Calculated effective electron mass and band gap for crystals of space group R-3m

The values in the table are computed ones: the effective electron mass and band gap of 17 crystals of space group R-3m, from PBEsol runs in VASP. The crystal structures were relaxed beforehand with PBE, a different method from the one used for these values. The mean atomic mass is not a calculated property here. It is taken straight from the composition given by the formula. A word of caution: whether each of these crystals can be made is not something these calculations show. Some exist only on paper.

```
crystal,electron mass (mₑ),band gap (eV),mean atomic mass (u)
CaNiO2,1.33,1.0,32.69
Sc3Zn2GaO8,0.31,2.8,33.10
SrPbCl4,0.76,4.0,72.77
BaSrCl2F2,1.09,3.8,55.64
Mg4ZnO5,0.35,3.1,24.26
LuYSe2F2,0.51,1.8,76.64
ScZn2Ga3O8,0.25,2.3,36.63
SnPbCl4,0.49,2.9,77.95
TiSn3S8,0.64,0.5,55.04
Zr3Si3N8,0.51,1.0,33.57
La4Zr3HfO14,0.95,3.9,55.99
Mg6ZnS7,0.41,1.8,31.12
Sc3InN4,0.42,0.6,38.21
Zr4HfO10,0.85,3.3,46.89
Cs2BrCl,0.40,4.3,95.29
Mg4HgO5,0.36,1.2,37.78
KBiO2,0.34,0.9,70.02
```

The largest effective electron mass belongs to CaNiO2 (1.33 mₑ), the smallest effective electron mass to ScZn2Ga3O8 (0.25 mₑ). In this table the effective electron mass and the mean atomic mass show no clear relation to each other. The 4 crystals that contain zinc have a mean effective electron mass of 0.33 mₑ, the others one of 0.67 mₑ.